Calculated density and volume per atom of crystals that contain molybdenum

Values of density and volume per atom for 14 crystals that contain molybdenum are given below. They were calculated with Quantum ESPRESSO at the rev-vdW-DF2 level. The atomic mass column is taken from the formula. It was not calculated.

| crystal | structure | mean atomic mass (u) | density (g/cm³) | volume per atom (Å³) |
|---|---|---|---|---|
| WMoTe4 | Pmma | 131.70 | 8.5 | 25.64 |
| W2Mo2Te7Se | P3m1 | 127.65 | 8.5 | 24.96 |
| VWMo2Te8 | Pmm2 | 120.62 | 7.9 | 25.39 |
| Mo2Te3Se | P-6m2 | 108.95 | 7.5 | 24.27 |
| ReWMo2P4I4 | Pm | 99.45 | 7.5 | 22.12 |
| WMoP2I2 | P-6m2 | 99.26 | 8.1 | 20.39 |
| Mo4Te5S3 | Cm | 93.17 | 6.8 | 22.60 |
| Ti3MoTe4Se4 | P3m1 | 88.82 | 6.1 | 24.13 |
| MoSnSe4 | P-6m2 | 88.42 | 6.4 | 23.06 |
| MoSeS | P-3m1 | 68.99 | 6.0 | 19.02 |
| ReMoS4 | Pmmn | 68.40 | 6.4 | 17.64 |
| ReWMo2S8 | Pmm2 | 68.20 | 6.3 | 17.84 |
| VWMo2S8 | Pmm2 | 56.93 | 5.4 | 17.66 |
| HfAg2MoF12 | Cmmm | 44.88 | 4.8 | 15.65 |

Of all crystals listed, WMoTe4 has the largest volume per atom (25.64 Å³) and HfAg2MoF12 the smallest (15.65 Å³). A larger volume per atom tends to go with a higher mean atomic mass. This is a tendency, not a strict rule. The tendency does not hold for Ti3MoTe4Se4 and ReWMo2P4I4. Here Ti3MoTe4Se4 has the larger volume per atom, 24.13 Å³ against 22.12 Å³, but a lower mean atomic mass, 88.82 u against 99.45 u. Averaged over the 6 crystals that contain tellurium, the volume per atom is 24.50 Å³. Over the remaining crystals it is 19.17 Å³.